Calculated electron affinity, minimum direct gap and mean nearest-neighbour distance of films that contain oxygen

Calculations with r2SCAN in the unnamed code gave the electron affinity, minimum direct gap and mean nearest-neighbour distance shown here. The set covers 6 films that contain oxygen.

```
crystal          crystal structure    film  electron affinity (eV)  minimum direct gap (eV)  mean nearest-neighbour distance (Å)
LaOF(0001)                    R-3m  13.4 Å                   1.319                      4.5                               2.4548
Ba2YNbO6(110)                Fm-3m   9.0 Å                   2.760                      2.7                               2.1527
Al2O3(11-20)                   R-3   4.8 Å                   3.046                      4.3                               1.7370
MgAlInO4(11-20)                R3m   8.3 Å                   3.487                      2.5                               1.9082
AlInO3(10-10)             P6_3/mmc   5.6 Å                   4.088                      2.1                               1.8883
WSnO4(110)                  I4_1md   9.5 Å                   4.214                      2.2                               1.8615
```

In most cases, where the minimum direct gap is larger, the electron affinity is smaller. The trend fails for Al2O3(11-20) against Ba2YNbO6(110). Minimum direct gap: 4.3 eV and 2.7 eV. Electron affinity: 3.046 eV and 2.760 eV. The electron affinity of Al2O3(11-20) is larger despite the larger minimum direct gap.